### Calculated mean nearest-neighbour distance, bulk modulus, formation energy and shear modulus of crystals of space group P2

Here are the mean nearest-neighbour distance, bulk modulus, formation energy and shear modulus of 11 crystals of space group P2, as obtained from PET-OMAD-S calculations with UPET.

| crystal | mean nearest-neighbour distance (Å) | bulk modulus (GPa) | formation energy (eV/atom) | shear modulus (GPa) |
|---|---|---|---|---|
| Zr3WSi5Ge3 | 2.6400 | 136.70 | −0.515 | 94.6 |
| ZrTiTaSi6 | 2.5695 | 145.11 | −0.612 | 98.6 |
| ZrTaWSi6 | 2.5608 | 169.11 | −0.524 | 117.8 |
| ZrTaMoSi6 | 2.5594 | 163.99 | −0.575 | 113.2 |
| ZrTaWMoSi8 | 2.5464 | 174.10 | −0.501 | 111.9 |
| ZrTaVSi6 | 2.5339 | 156.14 | −0.564 | 110.0 |
| TiNbWSi6 | 2.5291 | 169.97 | −0.581 | 123.1 |
| TiNbMoSi6 | 2.5291 | 163.85 | −0.631 | 118.7 |
| Mg5ZnSeS5 | 2.4112 | 56.49 | −1.276 | 18.0 |
| Sc6AlInN8 | 2.1813 | 203.63 | −1.664 | 137.7 |
| Hf2Ti2CN | 2.1269 | 155.40 | −1.023 | 95.3 |

Of all entries, ZrTaWMoSi8 has the highest formation energy (−0.501 eV/atom), while the formation energy of Sc6AlInN8 is lowest (−1.664 eV/atom). There is a tendency for the formation energy to be higher where the mean nearest-neighbour distance is larger. An exception to this is ZrTiTaSi6 compared with ZrTaWMoSi8. Its mean nearest-neighbour distance is larger (2.5695 Å against 2.5464 Å), and still its formation energy (−0.612 eV/atom) is lower than that of ZrTaWMoSi8 (−0.501 eV/atom). The 8 crystals that contain silicon have a mean formation energy of −0.563 eV/atom, against −1.321 eV/atom for the rest.